Calculations with PBEsol, run in VASP, supply the maximum zone-centre phonon frequency without LO shift, minimum optical phonon frequency, density and formation energy of the 14 crystals that contain arsenic in the table.

```
crystal                max. phonon at Γ, no LO shift (cm⁻¹)  min. optical phonon at Γ (cm⁻¹)  density (g/cm³)  formation energy (eV/atom)
TaRuAs (half-Heusler)                                   248                            180.7             11.5                     −0.4149
InAuAs2 (P4/mmm)                                        174                            −79.5              9.5                      0.2470
Nb3AsP2 (Cc)                                            399                            133.6              7.2                     −0.9778
AlBBiAs (P3m1)                                          706                             50.7              6.6                      0.2948
Al3Bi2As (P3m1)                                         340                             28.7              5.5                     −0.0153
Ga2InAs3 (I-4m2)                                        250                             53.7              5.4                     −0.2549
Al2Ga4Sb3As3 (P3m1)                                     329                             28.2              5.0                     −0.2113
Al2Ga3Sb4As (Imm2)                                      340                             45.0              5.0                     −0.1448
Al2In3As3P2 (Cm)                                        412                             52.8              4.6                     −0.3034
NaLiAsPN4 (I-4)                                         946                            168.3              3.6                     −0.4886
Al8As7P (Pmm2)                                          415                             69.8              3.5                     −0.4482
Al3Ga3AsP5 (P3m1)                                       461                             44.0              3.5                     −0.4611
Al4InAs2P3 (Imm2)                                       438                             57.0              3.5                     −0.4396
Al3AsP2 (Imm2)                                          431                            105.9              2.8                     −0.5245
```

Nb3AsP2 has the lowest formation energy of the set and AlBBiAs the highest, with −0.9778 eV/atom and 0.2948 eV/atom. The minimum optical phonon frequency and the formation energy mostly move in opposite directions in this table. AlBBiAs and Al2Ga4Sb3As3 run against this trend: AlBBiAs has the higher minimum optical phonon frequency (50.7 cm⁻¹ against 28.2 cm⁻¹), yet its formation energy is higher, 0.2948 eV/atom against −0.2113 eV/atom. Averaged over the 7 crystals that contain phosphorus, the formation energy comes to −0.5205 eV/atom, compared with −0.0713 eV/atom for the rest. The table lists imaginary phonon frequencies as negative numbers. Any negative entry therefore marks a structure that is not stable in the form given. Some of these crystals exist only on paper, and calculations of this kind do not show whether all of them can be made.